## Lattice parameter a and elastic constant C33 of crystals of space group P3m1 that contain sulfur

Calculated lattice parameter a and elastic constant C33 are given for 13 crystals of space group P3m1 that contain sulfur. The calculations were done with PET-OMat-S in UPET.

```
crystal      a (Å)  C33 (GPa)
Cd3HgTe3S   4.5754       63.3
Hg3TeS2     4.3934       73.0
Cd3TeS2     4.3502       78.0
Zn3Te2S     4.2112       97.2
Zn2Hg2TeS3  4.1043       97.2
Zn3Cd3SeS5  4.0503      108.0
MgZn2Cd3S6  4.0468      104.1
CuHgSeS     4.0321       95.6
Zn3TeS2     4.0274      110.5
Zn3HgSeS3   3.9849      118.2
MgZn2SeS2   3.9769      107.7
CdCu3S4     3.7778      122.5
MnWSeS      3.3251      243.1
```

On the whole, the lattice parameter a is smaller in crystals whose elastic constant C33 is higher. The trend is not without exceptions. One exception is Zn3Cd3SeS5 compared with CuHgSeS: Zn3Cd3SeS5 has the higher elastic constant C33 of the two (108.0 GPa against 95.6 GPa), yet its lattice parameter a is larger (4.0503 Å against 4.0321 Å). Zn3TeS2 and MgZn2SeS2 also go against the tendency. Zn3TeS2 has the higher elastic constant C33 (110.5 GPa against 107.7 GPa). Yet its lattice parameter a is larger than that of MgZn2SeS2: 4.0274 Å against 3.9769 Å. Of all entries, the lattice parameter a of Cd3HgTe3S is largest (4.5754 Å). That of MnWSeS is smallest (3.3251 Å). A steady rise in lattice parameter a is seen down the group: Zn3TeS2 4.0274 Å, Cd3TeS2 4.3502 Å, Hg3TeS2 4.3934 Å. Only one element is changed.